### Formation energy, density of states near the Fermi level and mean nearest-neighbour distance of crystals that contain carbon

Given below are formation energy, density of states near the Fermi level and mean nearest-neighbour distance of 13 crystals that contain carbon, as calculated with PBEsol using VASP. The mean atomic mass is not a calculated result. It follows from the formula.

| crystal | formation energy (eV/atom) | DOS within 0.2 eV of the Fermi level (states/eV per atom) | mean nearest-neighbour distance (Å) | mean atomic mass (u) |
|---|---|---|---|---|
| Si4Ge3C (Amm2) | 0.2437 | 0.1 | 2.16 | 42.78 |
| GeSn4C3 (P-4m2) | 0.7341 | 0.2 | 2.26 | 72.94 |
| Zr4TaC5 (I4/mmm) | -0.8893 | 0.2 | 2.27 | 60.59 |
| Ti2TaC3 (Immm) | -0.8967 | 0.3 | 2.16 | 52.12 |
| TaGeC2 (P6_3mc) | 0.3900 | 0.3 | 2.03 | 69.40 |
| Ta2VSiC2 (I4mm) | -0.3448 | 0.4 | 2.19 | 77.49 |
| Ti3VC2N2 (Cm) | -1.3188 | 0.4 | 2.08 | 30.82 |
| LiC (P6_3/mmc) | 2.1263 | 0.4 | 1.96 | 9.48 |
| TaVWC3 (P3m1) | -0.3261 | 0.5 | 2.14 | 75.29 |
| Ni3C (P6_322) | 0.0126 | 0.6 | 1.87 | 47.02 |
| Nb5Ge2SnC2 (R3m) | 0.2234 | 0.7 | 2.28 | 75.25 |
| Zr2NbC (P6_3/mmc) | -0.3272 | 0.9 | 2.48 | 71.84 |
| TiMoSnC (Pmm2) | 0.7452 | 1.1 | 2.20 | 68.63 |

At 2.1263 eV/atom, the formation energy of LiC is the highest in the table. The lowest is that of Ti3VC2N2, at -1.3188 eV/atom. No consistent trend links the formation energy to the mean nearest-neighbour distance across these crystals. The 3 crystals that contain vanadium have a mean formation energy of -0.6632 eV/atom, the others a mean of 0.2362 eV/atom.

These calculations do not establish that every crystal listed can be made. Some of them exist only on paper.